We calculated the substitution energy and distance to the site's neighbours of 10 hafnium-doped crystals with PBEsol, using VASP. The results are given in the table.

| crystal | crystal structure | defect | substitution energy (eV) | mean distance to neighbours (Å) |
|---|---|---|---|---|
| TiBe12 | I4/mmm | Hf-doped, cell of 52 atoms | -0.1 | 2.699 |
| ZnCu | R-3m | Hf-doped, +1.5% biaxial strain in the (111) plane, cell of 32 atoms | 0.6 | 2.644 |
| ScIr2 | cubic Laves | Hf-doped, cell of 24 atoms | 0.2 | 3.065 |
| ZrTiTe2N | – | Hf-doped, sheet, cell of 35 atoms | 0.1 | 2.228 |
| Ti5Ge3 | P6_3/mcm | Hf-doped, cell of 32 atoms | 0.6 | 2.692 |
| Ta2O5 | Pbam | Hf-doped, cell of 28 atoms | 0.6 | 2.003 |
| TaNbC | P3m1 | Hf-doped, cell of 27 atoms | -0.1 | 2.240 |
| ZrTiSi2Ge2 | P2 | Hf-doped, cell of 24 atoms | 0.2 | 2.793 |
| Zr3NbC4 | R-3m | Hf-doped, cell of 32 atoms | -0.8 | 2.307 |
| TaWMo2 | Heusler | Hf-doped, cell of 32 atoms | 0.5 | 2.799 |

Averaged over the 3 crystals that contain zirconium, the substitution energy is -0.2 eV. The other crystals average 0.3 eV. In this set, the distance to the site's neighbours does not follow the substitution energy in any clear way.